For 9 crystals of three elements, Fermi velocity and density of states near the Fermi level were calculated with PBEsol+D3, using GPAW. The results are collected below. The crystal structures had been relaxed with PBEsol before these calculations. The mean atomic masses were not computed but derived from the formulas.

| crystal | mean Fermi velocity (×10⁵ m/s) | DOS within 0.2 eV of the Fermi level (states/eV per atom) | mean atomic mass (u) |
|---|---|---|---|
| InAgSe2 (R-3m) | 4.846 | 0.361 | 95.2 |
| SrMg2Tl (P4/mmm) | 6.467 | 0.539 | 85.2 |
| SrMg2Pb (P4/mmm) | 6.477 | 0.507 | 85.9 |
| SrMg2In (P4/mmm) | 6.923 | 0.515 | 62.8 |
| CuAuSb2 (P-3m1) | 8.374 | 0.419 | 126.0 |
| CuAuSn2 (P-3m1) | 11.585 | 0.317 | 124.5 |
| AgAuO2 (P-3m1) | 2.693 | 0.593 | 84.2 |
| GaCuO2 (R3m) | 1.831 | 0.354 | 41.3 |
| CuAuO2 (P-3m1) | 2.186 | 0.916 | 73.1 |

Most crystals with a higher mean atomic mass also have a higher Fermi velocity, with some exceptions. Compare InAgSe2 and SrMg2In. With 95.2 u, the mean atomic mass of InAgSe2 is higher than the 62.8 u of SrMg2In, yet its Fermi velocity, 4.846 ×10⁵ m/s, is lower than 6.923 ×10⁵ m/s.